Crystals that contain copper, with calculated formation energy and maximum zone-centre phonon frequency without LO shift

Using the unnamed code and PBEsol, the formation energy and maximum zone-centre phonon frequency without LO shift were calculated for 13 crystals that contain copper. The results are tabulated below.

| crystal | formation energy (eV/atom) | max. phonon at Γ, no LO shift (cm⁻¹) |
|---|---|---|
| TiTaCu2 (P-6m2) | 0.19 | 245.03 |
| Cu2Ag (P4/nmm) | 0.18 | 236.83 |
| TaCu2 (Immm) | 0.13 | 215.26 |
| Al5Cu (P-3m1) | -0.01 | 323.17 |
| Al2CuAg (Heusler) | -0.03 | 237.79 |
| Ga3Cu2 (P-3m1) | -0.07 | 231.59 |
| AlCu5Au2 (I4/mmm) | -0.11 | 297.23 |
| AlCu2Au (Heusler) | -0.20 | 240.50 |
| CuSbS2 (Pnma) | -0.30 | 342.59 |
| Al3NiCuRu (Cmcm) | -0.35 | 404.86 |
| CuBS2 (I-42d) | -0.43 | 659.19 |
| ZnCdCu2O4 (P4/mmm) | -0.72 | 564.01 |
| BaCu3O4 (Cmmm) | -1.13 | 558.17 |

Of all entries, TiTaCu2 shows the highest formation energy (0.19 eV/atom). At the other end stands BaCu3O4, with -1.13 eV/atom. There is a general tendency for the maximum zone-centre phonon frequency without LO shift to decrease as the formation energy increases, with some departures from it. One departure concerns TiTaCu2 and Ga3Cu2. The formation energy is 0.19 eV/atom for TiTaCu2 and -0.07 eV/atom for Ga3Cu2, while the maximum zone-centre phonon frequency without LO shift is 245.03 cm⁻¹ and 231.59 cm⁻¹ respectively, so the maximum zone-centre phonon frequency without LO shift of TiTaCu2 is higher despite the higher formation energy.